**Computed density of states near the Fermi level and change in volume per atom for a set of point defects in crystals that contain indium**

All entries in the table below, the density of states near the Fermi level and change in volume per atom of 12 point defects in crystals that contain indium, are results of calculations with r2SCAN performed in the unnamed plane-wave code.

| crystal | crystal structure | defect | DOS within 0.4 eV of the Fermi level (states/eV per atom) | change in volume (%) |
|---|---|---|---|---|
| In7Sb2As5 | C2/m | S-doped, cell of 28 atoms | 0.428 | -1.7 |
| InAgS2 | P3m1 | Si-doped, cell of 36 atoms | 0.148 | -1.3 |
| In | I4/mmm | Au-doped, cell of 32 atoms | 0.416 | -1.2 |
| In8As5N3 | I-4m2 | S-doped, cell of 32 atoms | 0.088 | -0.5 |
| GaIn3Te4 | P-1 | Cd-doped, cell of 32 atoms | 0.376 | -0.5 |
| Ti3In | P6_3/mmc | Cd-doped, cell of 24 atoms | 1.169 | -0.2 |
| ZrTiInN | P-6m2 | Cd-doped, cell of 32 atoms | 0.447 | 0.0 |
| Sc3InN | Pm-3m | 25% Pb | 0.489 | 0.2 |
| Sc3InO | Pm-3m | N-doped, cell of 35 atoms | 0.645 | 0.2 |
| In3Pd2 | P-3m1 | Pb-doped, cell of 30 atoms | 0.276 | 0.9 |
| Ga4In2Sb5As | Pm | Pb-doped, cell of 24 atoms | 0.127 | 1.7 |
| Ti2In5 | P4/mbm | 25% Zr | 0.604 | 2.7 |

The density of states near the Fermi level spans a range from 0.088 states/eV per atom for S-doped In8As5N3 to 1.169 states/eV per atom for Cd-doped Ti3In. No clear connection between the change in volume per atom and the density of states near the Fermi level emerges from these data. Averaged over the 3 crystals that contain titanium, the density of states near the Fermi level is 0.740 states/eV per atom, compared with 0.333 states/eV per atom for the remaining ones.